For 9 crystals of space group Pmm2, the table gives the longitudinal speed of sound, shear modulus and volume per atom as PET-OMAD-S calculations in UPET yield them.

```
crystal,longitudinal speed of sound (km/s),shear modulus (GPa),volume per atom (Å³)
NbVN2,8.84,208.44,9.57
HfTi3Si8,7.08,97.56,14.42
Ti2TaMoSi4,5.97,60.31,14.66
GeSn6C5,5.41,64.97,17.55
TiTa2WSi4,5.11,53.99,15.03
Ga3InSb4,3.74,24.17,29.96
In4Sb3P,3.63,20.49,32.01
GaInBiAs,3.27,18.17,29.79
CdHgTeSe,3.00,12.77,31.39
```

- At the top of the range in volume per atom stands In4Sb3P with 32.01 Å³. At the bottom stands NbVN2 with 9.57 Å³.
- Crystals with a larger volume per atom tend to have a lower longitudinal speed of sound.
- GeSn6C5 and TiTa2WSi4 run against this trend: GeSn6C5 has the larger volume per atom (17.55 Å³ against 15.03 Å³), yet its longitudinal speed of sound is higher, 5.41 km/s against 5.11 km/s.
- A mean volume per atom of 30.59 Å³ characterizes the 3 crystals that contain indium, while the remaining crystals average 17.10 Å³.

Some of these crystals exist only on paper, and calculations of this kind do not show whether all of them can be made.